### Table of exciton binding energy and refractive index at 589 nm with excitons for crystals that contain sulfur

What follows is a table of exciton binding energy and refractive index at 589 nm with excitons for 6 crystals that contain sulfur, computed with G0W0+BSE in VASP. Before these calculations, the structures were relaxed with r2SCAN+D3(BJ), which is a different method from the one used for the values here. The mean atomic mass is not a result of the calculations. It follows directly from the formula.

| crystal | structure | binding energy of the lowest direct exciton (eV) | mean atomic mass (u) | refractive index at 589 nm, with excitons |
|---|---|---|---|---|
| BPS4 | I222 | 0.8 | 28 | 2.2 |
| SO2 | Aea2 | 3.6 | 21 | 1.6 |
| CS2 | rutile | 2.3 | 25 | 1.9 |
| InPS4 | I222 | 0.8 | 46 | 2.3 |
| H3C4S | P2_1/c | 0.8 | 10 | 2.0 |
| AlPS4 | I222 | 1.0 | 31 | 2.1 |

If you separate out the 3 crystals that contain phosphorus, their mean exciton binding energy is 0.9 eV, compared with 2.2 eV for the rest. There is a tendency for a larger exciton binding energy to go with a lower refractive index at 589 nm with excitons. It is a tendency, not a strict rule. Compare AlPS4 with H3C4S: the exciton binding energy is 1.0 eV for AlPS4 and 0.8 eV for H3C4S, so AlPS4 has the larger exciton binding energy. Even so, its refractive index at 589 nm with excitons of 2.1 is higher than the 2.0 of H3C4S.